The table below lists the maximum atomic spin moment and maximum gap near the Fermi level of 12 point defects in crystals that contain silicon, all calculated with WC in SIESTA. The structures used here come from an earlier relaxation with PBE.

<table>
<tr><th>crystal</th><th>crystal structure</th><th>defect</th><th>max. spin moment of an atom (μB)</th><th>max. gap near the Fermi level (eV)</th></tr>
<tr><td>Si5GeN8</td><td>I-4</td><td>N vacancy (next to 1 Ge and 2 Si), cell of 27 atoms</td><td>0.33</td><td>1.18</td></tr>
<tr><td>Si3GeSn4O16</td><td>Imm2</td><td>Sn vacancy (site 3 of 4), cell of 23 atoms</td><td>0.55</td><td>1.31</td></tr>
<tr><td>Si3Ge3N8</td><td>R3</td><td>N vacancy (next to 3 Ge), cell of 27 atoms</td><td>0.15</td><td>1.55</td></tr>
<tr><td>Si2GeN4</td><td>Pm</td><td>12.5% C</td><td>0.69</td><td>2.08</td></tr>
<tr><td>Si3N4</td><td>P6_3/m</td><td>N vacancy (site 2 of 2), cell of 27 atoms</td><td>0.20</td><td>2.17</td></tr>
<tr><td>SiGeN2O</td><td>Cm</td><td>F-doped, cell of 30 atoms</td><td>0.16</td><td>2.36</td></tr>
<tr><td>SiGeO4</td><td>C222_1</td><td>N-doped, cell of 24 atoms</td><td>0.75</td><td>2.77</td></tr>
<tr><td>Zr2SiGeO8</td><td>I-4</td><td>Zr vacancy (site 1 of 2), cell of 23 atoms</td><td>0.60</td><td>3.24</td></tr>
<tr><td>YTaSi2O8</td><td>I-4m2</td><td>H interstitial, cell of 37 atoms</td><td>0.31</td><td>3.31</td></tr>
<tr><td>Mg4SiGeO8</td><td>P3m1</td><td>Mg vacancy (site 1 of 2), cell of 27 atoms</td><td>0.36</td><td>3.52</td></tr>
<tr><td>Na2MgSiO4</td><td>Pc</td><td>Na vacancy (site 2 of 2), cell of 31 atoms</td><td>0.14</td><td>3.74</td></tr>
<tr><td>SiO2</td><td>P4_12_12</td><td>B-doped, cell of 24 atoms</td><td>0.23</td><td>5.47</td></tr>
</table>

The maximum atomic spin moment does not follow the maximum gap near the Fermi level in any obvious way across this set of crystals. Looking down the maximum gap near the Fermi level column, the largest value belongs to B-doped SiO2 (5.47 eV) and the smallest to the N vacancy in Si5GeN8 (1.18 eV). On average, the maximum gap near the Fermi level is 3.21 eV for the 8 crystals that contain oxygen and 1.75 eV for the rest.